**Band gaps in crystals that contain silicon**

I ran PBE+D2 calculations in Quantum ESPRESSO for 13 crystals that contain silicon, and the table collects the resulting band gaps. All structures were first relaxed with r2SCAN, and the calculations start from those. I include the mean atomic mass for reference. It depends only on the formula.

```json
[
  {"crystal": "Y2Si2O7", "structure": "C2/m", "band gap (eV)": 4.957, "mean atomic mass (u)": 31.5},
  {"crystal": "Si2GeO6", "structure": "C222", "band gap (eV)": 4.768, "mean atomic mass (u)": 25.0},
  {"crystal": "SiAs2O7", "structure": "P6_3/m", "band gap (eV)": 3.502, "mean atomic mass (u)": 29.0},
  {"crystal": "SiGeO4", "structure": "P2_1/c", "band gap (eV)": 3.187, "mean atomic mass (u)": 27.5},
  {"crystal": "In2Si2O7", "structure": "C2/m", "band gap (eV)": 2.997, "mean atomic mass (u)": 36.2},
  {"crystal": "Si2SbAs3O14", "structure": "P3", "band gap (eV)": 2.730, "mean atomic mass (u)": 31.3},
  {"crystal": "SiGe5N8", "structure": "Pm", "band gap (eV)": 2.584, "mean atomic mass (u)": 35.9},
  {"crystal": "SiSbAsO7", "structure": "P6_3", "band gap (eV)": 2.490, "mean atomic mass (u)": 33.7},
  {"crystal": "SiGe3O8", "structure": "C2/m", "band gap (eV)": 2.440, "mean atomic mass (u)": 31.2},
  {"crystal": "SiSb2O7", "structure": "P6_3/m", "band gap (eV)": 2.094, "mean atomic mass (u)": 38.4},
  {"crystal": "Si2Sb3AsO14", "structure": "P3", "band gap (eV)": 2.093, "mean atomic mass (u)": 36.0},
  {"crystal": "SiSn3O8", "structure": "C2/m", "band gap (eV)": 1.435, "mean atomic mass (u)": 42.7},
  {"crystal": "SiGe", "structure": "zinc blende", "band gap (eV)": 0.574, "mean atomic mass (u)": 50.4}
]
```

- I see a general tendency for the band gap to be smaller when the mean atomic mass is higher. It is a tendency, not a law.
- The tendency does not hold for In2Si2O7 compared with SiGe3O8. Although the mean atomic mass of In2Si2O7 is higher (36.2 u against 31.2 u), its band gap, 2.997 eV, is larger than the 2.440 eV of SiGe3O8.
- The band gaps range from 0.574 eV for SiGe up to 4.957 eV for Y2Si2O7.